For 6 crystals of space group R-3m that contain oxygen, the band gap, lattice parameter c and mean nearest-neighbour distance were calculated with GPAW at the MS2 level and are given in the table. The mean atomic mass is not a result of the calculations. It follows directly from the chemical formula.

\begin{tabular}{lrrrr}
\hline
crystal & band gap (eV) & c (Å) & mean nearest-neighbour distance (Å) & mean atomic mass (u) \\
\hline
LiRhO2 & 2.10 & 14.23 & 2.10 & 35 \\
LiGaO2 & 4.16 & 14.52 & 2.05 & 27 \\
LaAgO2 & 2.99 & 18.31 & 2.13 & 70 \\
ScAgO2 & 2.22 & 18.54 & 2.08 & 46 \\
LuAgO2 & 2.12 & 18.62 & 2.10 & 79 \\
InAgO2 & 0.31 & 18.93 & 2.10 & 64 \\
\hline
\end{tabular}

The largest lattice parameter c in the table is that of InAgO2, 18.93 Å, and the smallest is that of LiRhO2, 14.23 Å. The lattice parameter c and the mean atomic mass tend to increase together: crystals with a larger lattice parameter c mostly have a higher mean atomic mass. One exception is LiGaO2. Its lattice parameter c is larger than that of LiRhO2 (14.52 Å against 14.23 Å), but its mean atomic mass, 27 u, is lower than that of LiRhO2, 35 u. Although ScAgO2 and LuAgO2 are close in lattice parameter c, at 18.54 Å and 18.62 Å, their mean atomic mass values of 46 u and 79 u are clearly different.